# Calculated values of bulk modulus and mean nearest-neighbour distance for crystals that contain copper

The following table reports calculated bulk modulus and mean nearest-neighbour distance for 11 crystals that contain copper, obtained with PET-MAD-S 1.6 in UPET.

```
crystal           bulk modulus (GPa)  mean nearest-neighbour distance (Å)
Cu2PBr (R3m)                    59.5                               2.2643
AlCuSeS (P-4)                   73.9                               2.3252
Al2CuAgSe4 (I-4)                60.7                               2.4345
AlCu6Sn (Pmm2)                 121.2                               2.5687
AlCuAgIr (P3m1)                147.4                               2.5719
Al4Cu3 (C2/m)                  105.7                               2.5917
AlCu2Ag (P-3m1)                113.1                               2.6045
CaCu2 (I4/mmm)                  56.8                               2.6340
Cu3Au5Sn8 (P2/m)                81.4                               2.6984
CuAg3I4 (P-43m)                 31.3                               2.6991
CuAg2Sn (P2_1/m)                87.5                               2.7447
```

No systematic correlation between the mean nearest-neighbour distance and the bulk modulus is apparent in these data. Although the mean nearest-neighbour distance is almost identical for Cu3Au5Sn8 (2.6984 Å) and CuAg3I4 (2.6991 Å), the bulk modulus differs markedly, at 81.4 GPa and 31.3 GPa, respectively.

The calculations leave open whether all of the crystals considered can be made, as some of them exist only on paper.